## Table of crystals of space group Fm-3m with formation energy and net spin moment per atom

Below are formation energy and net spin moment per atom for 12 crystals of space group Fm-3m. All numbers come from our own PBEsol calculations in VASP 6.6.1.

```
crystal    formation energy (eV/atom)  net moment per atom (μB)
FeCo3                            0.06                       1.9
EuZn3                           -0.22                       1.7
Co7Ni                            0.01                       1.5
FeNi6Pt                         -0.06                       0.9
GdB12                           -0.26                       0.5
VAu7                             0.06                       0.4
Sr2FeTeO6                       -2.01                       0.4
Na2MnAgF6                       -2.15                       0.4
K2CoAgF6                        -2.06                       0.3
KNa2VF6                         -2.67                       0.2
La2FeSnS6                       -1.03                       0.2
ZrVF6                           -3.28                       0.0
```

We see a general tendency for a higher formation energy to go with a larger net spin moment per atom. Not every pair follows the pattern. For VAu7 and EuZn3, the formation energies are 0.06 eV/atom and -0.22 eV/atom, so VAu7 has the higher formation energy, yet the net spin moments per atom are 0.4 μB and 1.7 μB, and the net spin moment per atom of VAu7 is the smaller one. The comparison of La2FeSnS6 with Na2MnAgF6 yields a further exception. Here La2FeSnS6 shows the higher formation energy, -1.03 eV/atom against -2.15 eV/atom for Na2MnAgF6, and still its net spin moment per atom is smaller, namely 0.2 μB rather than 0.4 μB. The 4 crystals that contain fluorine have a mean formation energy of -2.54 eV/atom. The others average -0.43 eV/atom.